Results for crystals that contain oxygen: net spin moment per atom and band gap

Calculations with HSEsol in VASP give the net spin moment per atom and band gap of 12 crystals that contain oxygen. The table collects the results. Each structure had first been relaxed with a different method, PBEsol. The mean atomic mass is not a result of the calculations. It follows directly from the formula.

| crystal | structure | net moment per atom (μB) | mean atomic mass (u) | band gap (eV) |
|---|---|---|---|---|
| Cr2O3 | R-3c | 0.0 | 30 | 4.269 |
| BiFeO3 | R3c | 0.0 | 63 | 3.106 |
| MnGa2O4 | spinel | 0.0 | 37 | 3.041 |
| HfTi2WO8 | Cmm2 | 0.2 | 49 | 0.000 |
| CaCoSi2O6 | C2/c | 0.3 | 25 | 4.163 |
| LiFeS2O8 | C2/m | 0.4 | 21 | 3.038 |
| SrZrFe2O6 | P4/mmm | 0.4 | 39 | 0.000 |
| VMnB2O6 | R-3 | 0.6 | 22 | 0.000 |
| CrO2 | fluorite | 0.7 | 28 | 0.942 |
| Ta2Mn2O7 | Fd-3m | 0.9 | 53 | 2.934 |
| SrCr7O12 | Im-3 | 1.0 | 32 | 0.000 |
| Eu3SO2 | P-3m1 | 3.5 | 87 | 0.000 |

On the whole, the band gap is smaller where the net spin moment per atom is larger. This is a tendency, not a law. Not every pair follows this. Ta2Mn2O7 has a net spin moment per atom of 0.9 μB, and HfTi2WO8 one of 0.2 μB. The band gap of Ta2Mn2O7 is larger, however, at 2.934 eV compared with 0.000 eV. CrO2 and SrZrFe2O6 also run against the tendency. With 0.7 μB, the net spin moment per atom of CrO2 is larger than the 0.4 μB of SrZrFe2O6. The band gap of CrO2, at 0.942 eV, is larger than that of SrZrFe2O6, at 0.000 eV.